CP2K calculations with PBE gave the shear modulus, band gap and lattice parameter a of the 9 crystals of space group P-43m that contain carbon in the table. Mean atomic masses come from the chemical formulas, not from the calculations.

| crystal | shear modulus (GPa) | band gap (eV) | mean atomic mass (u) | a (Å) |
|---|---|---|---|---|
| Ge7C | 48.15 | 0.000 | 65.05 | 5.50 |
| Si4Ge3C | 66.51 | 0.000 | 42.78 | 5.30 |
| HfSn3C4 | 65.99 | 1.951 | 72.83 | 5.11 |
| Hf3SnC4 | 44.54 | 0.599 | 87.78 | 5.06 |
| SiSn3C4 | 102.91 | 1.842 | 54.03 | 4.92 |
| Si4GeC3 | 114.16 | 0.000 | 27.63 | 4.69 |
| Ge3C5 | 175.81 | 1.170 | 34.74 | 4.37 |
| SnC7 | 215.92 | 1.628 | 25.35 | 4.02 |
| GeC7 | 315.27 | 2.744 | 19.59 | 3.87 |

On the whole, the mean atomic mass is lower for crystals whose shear modulus is higher. An exception: HfSn3C4 has a higher shear modulus than Ge7C (65.99 GPa against 48.15 GPa), yet its mean atomic mass is higher (72.83 u against 65.05 u).

The shear modulus is highest for GeC7 (315.27 GPa) and lowest for Hf3SnC4 (44.54 GPa). Close in shear modulus (66.51 GPa, 65.99 GPa), Si4Ge3C and HfSn3C4 are clearly apart in mean atomic mass (42.78 u, 72.83 u). With PBE, calculated band gaps usually come out smaller than in experiment.